**Maximum shift of a host atom, density of states near the Fermi level and defect formation energy for a set of point defects in crystals that contain molybdenum**

Using CP2K 2026.2 with LDA, we calculated the maximum shift of a host atom, density of states near the Fermi level and defect formation energy of 7 point defects in crystals that contain molybdenum. The results are tabulated here.

| crystal | crystal structure | defect | max. shift of a host atom (Å) | DOS within 0.4 eV of the Fermi level (states/eV per atom) | defect formation energy (eV) |
|---|---|---|---|---|---|
| TiMoSe4 | P-6m2 | Mo vacancy, cell of 23 atoms | 0.03 | 0.591 | 5.3 |
| MoO3 | ReO3 type | Cu interstitial, cell of 33 atoms | 0.05 | 0.251 | 0.0 |
| TiMoTe4 | P-6m2 | F interstitial, +1.5% biaxial strain in the (0001) plane, cell of 25 atoms | 0.12 | 0.389 | −3.2 |
| ZrMoS4 | Pmma | S-on-Mo antisite, cell of 24 atoms | 0.31 | 0.483 | 3.6 |
| ZrMoTe2Se2 | Pm | Se vacancy (site 2 of 2), cell of 23 atoms | 0.37 | 0.537 | 2.8 |
| TiMoTe2Se2 | P-6m2 | Te vacancy, cell of 23 atoms | 0.60 | 0.426 | 1.5 |
| MoSiC2 | P6_3mc | C interstitial, cell of 33 atoms | 0.68 | 0.401 | 2.4 |

With 0.591 states/eV per atom, the density of states near the Fermi level of the Mo vacancy in TiMoSe4 is the highest in the set. At the other end, the Cu interstitial in MoO3 has 0.251 states/eV per atom. Where the density of states near the Fermi level is higher, the defect formation energy is usually higher too. Compared with the Cu interstitial in MoO3, the F interstitial in TiMoTe4 has a higher density of states near the Fermi level (0.389 states/eV per atom versus 0.251 states/eV per atom) and yet a lower defect formation energy (−3.2 eV versus 0.0 eV).

All defects are neutral, and their energies refer to atoms exchanged with the pure elements.